We calculated the distance to the site's neighbours and substitution energy of 9 magnesium-doped crystals. The method was PET-OMat-S, and the program was UPET 0.3.1.

| crystal | crystal structure | defect | mean distance to neighbours (Å) | substitution energy (eV) |
|---|---|---|---|---|
| Cd | hcp | Mg-doped, +2% biaxial strain in the (0001) plane, cell of 36 atoms | 3.160 | -0.26 |
| Au | fcc | Mg-doped, cell of 27 atoms | 2.910 | -1.84 |
| CuBi | NiAs type | Mg-doped, cell of 32 atoms | 2.810 | -0.25 |
| NaNbS2 | P6_3/mmc | Mg-doped, cell of 32 atoms | 2.695 | 0.70 |
| SiSn | P3m1 | Mg-doped, cell of 36 atoms | 2.672 | 1.02 |
| GaIn3P4 | Pmm2 | Mg-doped, +1.5% biaxial strain in the (001) plane, cell of 32 atoms | 2.541 | -0.24 |
| TiTa2NbC4 | R3m | Mg-doped, cell of 32 atoms | 2.258 | 3.03 |
| Al2GaInN4 | Pm | Mg-doped, cell of 32 atoms | 2.110 | 1.93 |
| GaN | wurtzite | Mg-doped, cell of 36 atoms | 2.056 | 0.28 |

In most cases, a crystal with a larger distance to the site's neighbours has a lower substitution energy. This is a tendency, not a law. Compare Mg-doped NaNbS2 and Mg-doped GaIn3P4: distance to the site's neighbours 2.695 Å and 2.541 Å, substitution energy 0.70 eV and -0.24 eV. Here the crystal with the larger distance to the site's neighbours has the higher substitution energy, against the trend. The same happens with Mg-doped SiSn and Mg-doped GaN. Here Mg-doped SiSn has the larger distance to the site's neighbours (2.672 Å, while Mg-doped GaN has 2.056 Å). Still, Mg-doped SiSn has the higher substitution energy: 1.02 eV against 0.28 eV. The distance to the site's neighbours ranges from 2.056 Å for Mg-doped GaN to 3.160 Å for Mg-doped Cd.

Each defect is neutral, and its energy is for exchange of atoms with the pure elements.